The table below lists the shear modulus, elastic constant C33 and mean nearest-neighbour distance of 16 crystals of space group R-3 that contain oxygen, calculated with rigid-ion Morse in LAMMPS.

```
crystal       shear modulus (GPa)  C33 (GPa)  mean nearest-neighbour distance (Å)
Li8GeO6                      41.3        272                               1.9489
Zn2SiSnO6                    44.7        265                               1.8456
Ba2Zr2Ge3O12                 55.1        203                               1.9590
Ba2Zr2Ti3O12                 55.7        184                               2.0148
ZnSnO3                       58.5        232                               2.0128
CaSnO3                       64.4        186                               2.0836
ZrNiO3                       64.8        229                               2.0697
MgSiO3                       76.8        354                               1.7578
MgTiO3                       78.9        268                               1.9290
ZnGeO3                       88.4        317                               1.8732
Sc2O3                        88.8        219                               2.0755
Sc4Zr2TiO12                 109.5        287                               2.0559
Sc4ZrTi2O12                 110.1        293                               2.0009
Sc4Zr3O12                   111.0        284                               2.0774
SiSn3O8                     111.8        468                               1.9234
Al2O3                       118.9        362                               1.7688
```

A higher shear modulus mostly goes together with a higher elastic constant C33 in this table. Exceptions exist, such as CaSnO3 compared with Li8GeO6. The shear modulus of CaSnO3 (64.4 GPa) is higher than that of Li8GeO6 (41.3 GPa), but its elastic constant C33 (186 GPa) is lower than 272 GPa. The lowest shear modulus is obtained for Li8GeO6 (41.3 GPa) and the highest shear modulus for Al2O3 (118.9 GPa).